This table contains 7 crystals of space group Pmmm together with their maximum atomic spin moment, Fermi velocity and density of states near the Fermi level. None of the values were taken from elsewhere, since I calculated all of them with LDA (VWN) in FLEUR MaX-R8.1. The atomic positions and cell shapes come from a relaxation that I had done before with PBE.

\begin{tabular}{lrrr}
\hline
crystal & max. spin moment of an atom (μB) & mean Fermi velocity (×10⁵ m/s) & DOS within 0.2 eV of the Fermi level (states/eV per atom) \\
\hline
GdZn3 & 7.1 & 3.9 & 0.9 \\
CoPdPtRu & 1.7 & 2.9 & 1.6 \\
FeNiPdPt & 3.1 & 2.8 & 0.9 \\
MnCoPdPt & 3.4 & 2.6 & 1.3 \\
CoNiPdPt & 2.0 & 2.6 & 1.5 \\
FeNiPtRe & 1.7 & 2.4 & 1.4 \\
MnFe2Co & 0.0 & 2.3 & 2.0 \\
\hline
\end{tabular}

Of all the crystals in the table, GdZn3 has the largest maximum atomic spin moment (7.1 μB) and MnFe2Co the smallest (0.0 μB). In general I found that a higher density of states near the Fermi level goes together with a smaller maximum atomic spin moment, but not in every case. For MnCoPdPt and FeNiPdPt, the relation is reversed. The density of states near the Fermi level of MnCoPdPt is higher (1.3 states/eV per atom against 0.9 states/eV per atom), but its maximum atomic spin moment is larger (3.4 μB against 3.1 μB). The mean maximum atomic spin moment is 1.8 μB among the 4 crystals that contain cobalt and 4.0 μB among those that do not.